**Films that contain copper compared by density of states near the Fermi level and work function**

The table below lists the density of states near the Fermi level and work function of 12 films that contain copper, all calculated with r2SCAN in VASP 6.6.1. The atoms sit where a prior relaxation with PBEsol placed them.

```
crystal	crystal structure	film	DOS within 0.2 eV of the Fermi level (states/eV per atom)	work function (eV)
CuO(101)	P4_2/mmc	7.6 Å	0.674	5.5
TiNbCu2(100)	P2/m	9.6 Å	1.000	3.8
ZrCuSi2(100)	P4/nmm	5.5 Å	0.520	4.3
MnCu2Sn(001)	Cmcm	8.6 Å	0.360	4.3
CuAg(11-20)	P3m1	5.5 Å	0.343	4.2
MgAl2Cu(001)	Cmcm	10.7 Å	0.387	4.3
CuAg2Sn(100)	Pmn2_1	9.2 Å	0.239	4.5
Al2Cu(001)	P2/m	19.7 Å	0.314	4.3
Cu5Pt(10-10)	P-3m1	6.8 Å	0.360	4.7
Cu6SnSb(0001)	–	8 Å, Sb at the surface	0.350	4.4
Ni3Cu2(0001)	–	10 Å, Cu at the surface	0.926	5.0
Al4Cu(001)	Immm	21.1 Å	0.367	4.0
```

TiNbCu2(100) tops the list for density of states near the Fermi level with 1.000 states/eV per atom, while CuAg2Sn(100) comes last with 0.239 states/eV per atom. As for density of states near the Fermi level and work function, the table gives no sign that one tracks the other. On average, the density of states near the Fermi level comes to 0.316 states/eV per atom for the 3 crystals that contain tin, and to 0.543 states/eV per atom for the rest.